## Calculated minimum direct gap, ionisation energy and surface energy of films that contain tellurium

Listed below are the minimum direct gap, ionisation energy and surface energy of 17 films that contain tellurium. None of the values is taken from experiment: each was calculated with PBE, with SIESTA 5.4.2 used for the runs.

| crystal | crystal structure | film | minimum direct gap (eV) | ionisation energy (eV) | surface energy (J/m²) |
|---|---|---|---|---|---|
| Sn4PbTe4Se(110) | I4mm | 6.4 Å | 0.601 | 4.2 | 0.11 |
| MgSnTeC(11-20) | R3m | 7.8 Å | 0.371 | 4.3 | 0.42 |
| Pb3Te2S(10-10) | P-3m1 | 7.8 Å | 0.633 | 4.5 | 0.37 |
| Ge2BiSbTe5(010) | Cm | 12.3 Å | 0.682 | 4.6 | 0.15 |
| TlAgTe(010) | Pnma | 7.4 Å | 1.096 | 4.6 | 0.25 |
| PbTe(110) | rock salt | 13.9 Å | 0.972 | 4.7 | 0.28 |
| InTe(100) | I4/mcm | 4.3 Å | 0.854 | 4.9 | 0.19 |
| HfGeTe4(110) | Cmc2_1 | 3.8 Å | 1.275 | 4.9 | 0.32 |
| Pb4TeS3(100) | C2/m | 21.3 Å | 0.854 | 5.0 | 0.47 |
| Bi2Sb2Te3Se3(010) | Cm | 4.2 Å | 1.538 | 5.0 | 0.20 |
| Ga2Te5(100) | I4/m | 7.9 Å | 1.173 | 5.1 | 0.18 |
| MgZnCd2Te4(010) | Cm | 6.9 Å | 1.886 | 5.3 | 0.30 |
| GaAuTe2(11-20) | R3m | 4.5 Å | 1.559 | 5.3 | 0.08 |
| Cd6TeSe2S3(10-10) | P31m | 19.5 Å | 1.135 | 5.5 | 0.29 |
| Mg2Cd3Te4Se(010) | Cm | 9.2 Å | 1.960 | 5.6 | 0.28 |
| MgTe(10-10) | wurtzite | 11.9 Å | 2.482 | 5.8 | 0.31 |
| Be3CdTe2S2(11-20) | R3m | 3.9 Å | 2.875 | 5.9 | 0.28 |

Of the crystals listed, Be3CdTe2S2(11-20) has the largest minimum direct gap (2.875 eV), while MgSnTeC(11-20) has the smallest minimum direct gap (0.371 eV). As a rule, though not without exceptions, the ionisation energy is higher for those crystals whose minimum direct gap is larger. An exception to this is found in Bi2Sb2Te3Se3(010) and Cd6TeSe2S3(10-10). The minimum direct gap of Bi2Sb2Te3Se3(010) is larger (1.538 eV against 1.135 eV), yet its ionisation energy is lower, at 5.0 eV compared with 5.5 eV. A mean minimum direct gap of 1.964 eV is obtained for the 4 crystals that contain cadmium, and one of 1.084 eV for the rest.